### Minimum optical phonon frequency, refractive index, static permittivity and minimum direct gap of crystals of space group C2/c, a worked exercise

We begin with a table of 12 crystals of space group C2/c, giving the minimum optical phonon frequency, refractive index, static permittivity and minimum direct gap of each as calculated with PBEsol in the program VASP.

| crystal | min. optical phonon at Γ (cm⁻¹) | long-wavelength refractive index | static relative permittivity | minimum direct gap (eV) |
|---|---|---|---|---|
| NaMgBO3 | 68.47 | 1.66 | 8.2 | 3.672 |
| Si2SnO6 | 117.22 | 1.76 | 7.1 | 3.291 |
| Ga2O3 | 107.90 | 1.87 | 15.6 | 2.654 |
| Li2HfO3 | 95.91 | 2.00 | 24.3 | 4.385 |
| Li2ZrO3 | 106.28 | 2.05 | 27.6 | 3.885 |
| YTaO4 | 116.85 | 2.18 | 19.1 | 4.080 |
| LuTaO4 | 103.40 | 2.20 | 19.6 | 4.008 |
| Li2TiO3 | 86.68 | 2.30 | 103.8 | 2.489 |
| SbO2 | 84.97 | 2.33 | 20.8 | 2.277 |
| BaS2 | 67.99 | 2.35 | 10.3 | 1.537 |
| AsO2 | 89.14 | 2.40 | 28.7 | 2.136 |
| KSbS2 | 54.04 | 2.43 | 15.3 | 1.433 |

The refractive index and the minimum direct gap broadly move in opposite directions: the crystals with a higher refractive index are, for the most part, those with a smaller minimum direct gap. Compare YTaO4 with Si2SnO6: YTaO4 has the higher refractive index, 2.18 as against 1.76, and yet its minimum direct gap (4.080 eV) is larger than that of Si2SnO6 (3.291 eV). Consider the crystals that differ only in one element taken from the same group: Li2TiO3 2.489 eV, Li2ZrO3 3.885 eV, Li2HfO3 4.385 eV. The minimum direct gap rises at each step down the group.